Using VASP 6.6.1, the mean nearest-neighbour distance and lattice parameter b of the 15 crystals of space group Pmmm that contain nitrogen collected in this table were computed with r2SCAN. Unlike the other columns, the mean atomic mass comes from the formula alone, not from the calculations.

| crystal | mean nearest-neighbour distance (Å) | mean atomic mass (u) | b (Å) |
|---|---|---|---|
| Sc3AlN4 | 2.166 | 27.23 | 4.4513 |
| Sc2AlGaN4 | 2.156 | 30.33 | 4.3567 |
| YSc2BN4 | 2.095 | 30.71 | 4.7246 |
| Al3InN4 | 2.047 | 31.47 | 4.2536 |
| YSc2AlN4 | 2.182 | 32.73 | 4.6237 |
| YSc5N6 | 2.260 | 33.14 | 4.5911 |
| Y3ScAl2N6 | 2.282 | 37.47 | 4.6339 |
| YSc2GaN4 | 2.213 | 38.07 | 4.6647 |
| Sc3InN4 | 2.258 | 38.21 | 4.5596 |
| YSc2InN4 | 2.307 | 43.71 | 4.7007 |
| Y3ScGa2N6 | 2.323 | 44.60 | 4.6618 |
| HfTi3C2N2 | 2.154 | 46.77 | 4.3421 |
| Y3ScIn2N6 | 2.364 | 52.11 | 4.7577 |
| Zr2CN | 2.298 | 52.12 | 4.6503 |
| Sr2Tl2PN | 2.592 | 104.83 | 4.9867 |

Of all entries, Al3InN4 has the smallest lattice parameter b at 4.2536 Å, whereas Sr2Tl2PN reaches 4.9867 Å, the largest lattice parameter b listed. Moving to entries with a larger mean nearest-neighbour distance, one usually finds that the lattice parameter b is larger as well. An exception is YSc5N6: its mean nearest-neighbour distance (2.260 Å) is larger than that of YSc2BN4 (2.095 Å), yet its lattice parameter b, 4.5911 Å, is smaller than that of YSc2BN4 (4.7246 Å).